## Table of band gap, density of states near the Fermi level and density for crystals that contain scandium

For 15 crystals that contain scandium, the band gap, density of states near the Fermi level and density were calculated with r2SCAN in the unnamed plane-wave code and are given in the table. The mean atomic mass column is derived from the formula, not from the calculations.

| crystal | structure | band gap (eV) | DOS within 0.2 eV of the Fermi level (states/eV per atom) | mean atomic mass (u) | density (g/cm³) |
|---|---|---|---|---|---|
| ScPS2 | C2/c | 0.0 | 0.40 | 35.01 | 2.92 |
| Sc2AlSi2 | P4/mbm | 0.0 | 0.30 | 34.61 | 3.32 |
| Sc2PC2 | I4/mmm | 0.0 | 0.28 | 28.98 | 3.78 |
| Sc2CN | P4/mmm | 0.0 | 0.43 | 28.98 | 3.99 |
| ScNbSi2 | Pmc2_1 | 0.0 | 0.24 | 48.51 | 4.95 |
| ScSe | NiAs type | 0.0 | 0.59 | 61.96 | 4.98 |
| Sc3Sb2S | P-3m1 | 0.0 | 0.33 | 68.41 | 5.01 |
| Y4ScAs5 | I4/m | 0.0 | 0.09 | 77.52 | 5.39 |
| NaSc2AgTe2Se2 | P4/mmm | 0.0 | 0.22 | 79.24 | 5.48 |
| NaSc2AgTe4 | P4/mmm | 0.0 | 0.23 | 91.40 | 5.69 |
| ScRhGe | P-62m | 0.0 | 0.36 | 73.50 | 7.44 |
| Sc3AuRu2 | P4/mmm | 0.0 | 0.37 | 89.00 | 8.59 |
| Sc4GaPt3 | R-3m | 0.0 | 0.52 | 104.35 | 9.62 |
| ScInPdPt | F-43m | 0.0 | 0.45 | 115.32 | 10.98 |
| ScIr2 | cubic Laves | 0.0 | 0.60 | 143.13 | 14.31 |

The highest density in the table belongs to ScIr2, at 14.31 g/cm³, and the lowest to ScPS2, at 2.92 g/cm³. Most crystals with a higher density also show a higher mean atomic mass.

Sc2CN and ScPS2 are one exception to this tendency: Sc2CN has the higher density (3.99 g/cm³ against 2.92 g/cm³), yet its mean atomic mass is lower (28.98 u against 35.01 u). ScPS2 and Sc2CN differ in both mean atomic mass and volume per atom. ScPS2 has the heavier atoms. Its volume per atom, 19.9 Å³ against 12.1 Å³, is also larger. The volume difference is the larger effect, so ScPS2 is the less dense crystal.

Whether all of these crystals can be made is not shown by the calculations. Some exist only on paper.